Overview of the calculated surface energy and band gap of films that contain magnesium

For 11 films that contain magnesium, the surface energy and band gap were calculated with PBEsol. The calculations were performed with the unnamed code, and the results are collected in the table.

```
crystal           crystal structure    film  surface energy (J/m²)  band gap (eV)
MgPd2Pt5(100)                I4/mmm   5.8 Å                    2.2            0.0
Mg2SbN3(110)                 Cmc2_1  10.2 Å                    1.7            1.2
MgAl2Cu(001)                   Cmcm   3.5 Å                    1.6            0.0
YMgAg(10-10)                  P-62m  13.1 Å                    1.3            0.0
Mg2Pt(101)                   I4/mcm   6.3 Å                    1.2            0.0
MgSiO3(110)                    Cmcm   5.2 Å                    1.1            3.6
MgTe(10-10)               NiAs type  10.9 Å                    0.5            1.4
Mg4Se3S(11-20)                P-6m2  11.1 Å                    0.5            2.2
MgZnCd2S4(11-20)               P3m1   4.0 Å                    0.4            2.8
MgHgTe2(110)                  I-42d   9.1 Å                    0.3            1.5
MgZnHgTe3(11-20)               P3m1   4.5 Å                    0.2            2.1
```

Where the surface energy is higher, the band gap is mostly smaller. One deviation from the trend is found when MgSiO3(110) is compared with MgHgTe2(110): with a higher surface energy (1.1 J/m² against 0.3 J/m²), MgSiO3(110) nevertheless has a band gap that is larger (3.6 eV against 1.5 eV).